# Table of density and volume per atom for crystals that contain cobalt

Calculations with PBEsol, run in VASP, provide the density and volume per atom of the 9 crystals that contain cobalt below. The mean atomic mass does not come from the calculations. It follows from the formula.

| crystal | density (g/cm³) | mean atomic mass (u) | volume per atom (Å³) |
|---|---|---|---|
| Ta4CoRu (P4/mmm) | 13.672 | 147 | 17.9 |
| HfAlCo2 (P4/mmm) | 10.167 | 81 | 13.2 |
| ZnCo2Ge (Heusler) | 9.378 | 64 | 11.3 |
| CoCu (WC type) | 9.322 | 61 | 10.9 |
| Fe2CoNi9 (Cmmm) | 9.171 | 58 | 10.5 |
| MnGaFeCo (F-43m) | 8.946 | 60 | 11.1 |
| CoNiPtSi3 (Pmm2) | 8.195 | 66 | 13.4 |
| Al8CoNi4Pt (P2/m) | 6.304 | 50 | 13.3 |
| Co3O4 (Fd-3m) | 6.292 | 34 | 9.1 |

The mean atomic mass and the volume per atom mostly rise together: a higher mean atomic mass usually comes with a larger volume per atom. Compared with Al8CoNi4Pt, CoCu has a higher mean atomic mass (61 u against 50 u) and still a volume per atom that is smaller (10.9 Å³ against 13.3 Å³). At 17.9 Å³, the volume per atom of Ta4CoRu is the largest in the table. The smallest volume per atom belongs to Co3O4, with 9.1 Å³.